Calculated formation energy and mean nearest-neighbour distance of crystals of space group Fm-3m

For 18 crystals of space group Fm-3m, the table gives the formation energy and mean nearest-neighbour distance. These are calculated values, obtained with PBE in the unnamed code.

```
crystal	formation energy (eV/atom)	mean nearest-neighbour distance (Å)
In3W	0.9175	3.0438
Fe3Pb	0.4345	2.6610
MnFeCo6	0.0548	2.5052
BaSr3	0.0059	4.1812
Ba3Sr	0.0038	4.2931
MnNi6Se8	-0.1961	2.4788
MnNi6S8	-0.2922	2.3448
Cs2AlCuI6	-0.9485	3.0948
Ca2AgOsO6	-1.4058	2.1274
Rb2MoCl6	-1.4764	2.6717
ScCd2SbO6	-1.5617	2.1504
K2TaAsO6	-1.9267	2.0683
KNb2BiO6	-2.0935	2.1954
Ba2ZnMoO6	-2.3360	2.1503
Ca2TiRuO6	-2.4072	2.1020
Ba2LaSbO6	-2.5772	2.2650
K3MoF6	-2.5917	2.3411
Sr2MgWO6	-2.7443	2.1216
```

In this table, In3W has the highest formation energy, at 0.9175 eV/atom, and Sr2MgWO6 the lowest, at -2.7443 eV/atom. If you sort the crystals by mean nearest-neighbour distance, the formation energy mostly increases along with it, though a few crystals break the pattern. The trend does not hold for K3MoF6 and Ca2AgOsO6. With 2.3411 Å against 2.1274 Å, K3MoF6 has the larger mean nearest-neighbour distance, and still its formation energy, at -2.5917 eV/atom, is lower than that of Ca2AgOsO6, at -1.4058 eV/atom. Cs2AlCuI6 and MnFeCo6 also go against the tendency. The mean nearest-neighbour distance of Cs2AlCuI6 is larger (3.0948 Å against 2.5052 Å), but its formation energy (-0.9485 eV/atom) is lower than that of MnFeCo6 (0.0548 eV/atom).